This table collects distance to the site's neighbours and change in volume per atom for 11 point defects in crystals that contain gallium, all obtained from PET-OMat-S calculations in UPET 0.3.1.

```
crystal     crystal structure                                                                 defect  mean distance to neighbours (Å)  change in volume (%)
ScAl2GaO6                  R3                                             Ge-doped, cell of 40 atoms                             1.94                 0.355
GaN                    Cmc2_1  Sn-doped, −1.2% biaxial strain in the (11-20) plane, cell of 32 atoms                             2.05                 1.127
Al4GaInN6                P3m1                                             Mg-doped, cell of 48 atoms                             2.06                 0.999
Al2GaInN4                  Cm                                                                 25% Mg                             2.07                 2.895
Al2GaN3                  P3m1                                             Cd-doped, cell of 24 atoms                             2.18                 3.350
GaCuTe2                 I-42d                                             Se-doped, cell of 32 atoms                             2.49                -1.300
AlGaSbAs                 Pmm2                                                                 25% Se                             2.64                -1.360
MnGaGe                 P4/nmm                                             As-doped, cell of 24 atoms                             2.66                 0.262
Na2Ga2Se3                C2/m                                             Cl-doped, cell of 28 atoms                             2.67                 0.979
AlGa5As3P3                 Pm                                             Te-doped, cell of 24 atoms                             2.68                 2.597
YGa3N4                   P3m1                                                                 25% Ge                             2.92                12.154
```

The data give no clear link between the change in volume per atom and the distance to the site's neighbours. The distance to the site's neighbours ranges from 1.94 Å for Ge-doped ScAl2GaO6 to 2.92 Å for YGa3N4 with 25% Ge.